# Density, transverse speed of sound, band gap and lattice parameter c in a set of crystals of space group P-6m2 that contain oxygen

Listed below are 6 crystals of space group P-6m2 that contain oxygen together with their density, transverse speed of sound, band gap and lattice parameter c, as obtained from calculations with r2SCAN in the unnamed code.

| crystal | density (g/cm³) | transverse speed of sound (km/s) | band gap (eV) | c (Å) |
|---|---|---|---|---|
| ScAlIn2O6 | 5.566 | 3.69 | 2.862 | 12.11 |
| AlGaIn2O6 | 6.268 | 3.80 | 2.513 | 11.96 |
| ScGaIn2O6 | 6.012 | 3.45 | 2.509 | 12.23 |
| LuGaIn2O6 | 7.415 | 2.84 | 2.083 | 12.25 |
| ScAlBi2O6 | 7.083 | 2.62 | 1.613 | 12.34 |
| Sc2InCuO4 | 5.108 | 3.38 | 0.000 | 12.30 |

The crystals AlGaIn2O6 and ScAlBi2O6 mark the two ends of the range in transverse speed of sound, with 3.80 km/s and 2.62 km/s, respectively. In general, the lattice parameter c is smaller where the transverse speed of sound is higher. A counterexample is provided by Sc2InCuO4 and LuGaIn2O6. The former has the higher transverse speed of sound, 3.38 km/s as opposed to 2.84 km/s, but the larger lattice parameter c, 12.30 Å as opposed to 12.25 Å.